Here are the calculated density, formation energy and mean nearest-neighbour distance for 9 crystals of space group Pmm2 that contain antimony, obtained with PBEsol in VASP 6.6.1. Unlike the other columns, the mean atomic mass follows directly from the formula.

| crystal | density (g/cm³) | formation energy (eV/atom) | mean nearest-neighbour distance (Å) | mean atomic mass (u) |
|---|---|---|---|---|
| In3SbP2 | 5.18 | -0.1200 | 2.599 | 88.0 |
| Ni12Sn3Sb | 9.88 | -0.2230 | 2.530 | 73.9 |
| Ga2In2SbAs3 | 5.53 | -0.1794 | 2.545 | 89.5 |
| Cu3Ag3SnSb | 9.56 | 0.0657 | 2.752 | 94.3 |
| Mg3SbP | 2.99 | -0.4319 | 2.660 | 45.1 |
| GaBSbP | 5.21 | 0.1112 | 2.146 | 58.3 |
| Au2SnBi2Sb | 10.91 | -0.0533 | 2.939 | 175.4 |
| InBSbP | 5.46 | 0.1755 | 2.197 | 69.6 |
| AlB3Sb2N2 | 5.14 | 0.2093 | 1.852 | 41.4 |

Of the crystals in the table, Au2SnBi2Sb has the largest mean nearest-neighbour distance, 2.939 Å, and AlB3Sb2N2 the smallest mean nearest-neighbour distance, 1.852 Å. As a tendency, a higher mean atomic mass goes with a larger mean nearest-neighbour distance. Ni12Sn3Sb and Mg3SbP go against this. The mean atomic mass of Ni12Sn3Sb is higher (73.9 u against 45.1 u), but its mean nearest-neighbour distance is smaller (2.530 Å against 2.660 Å).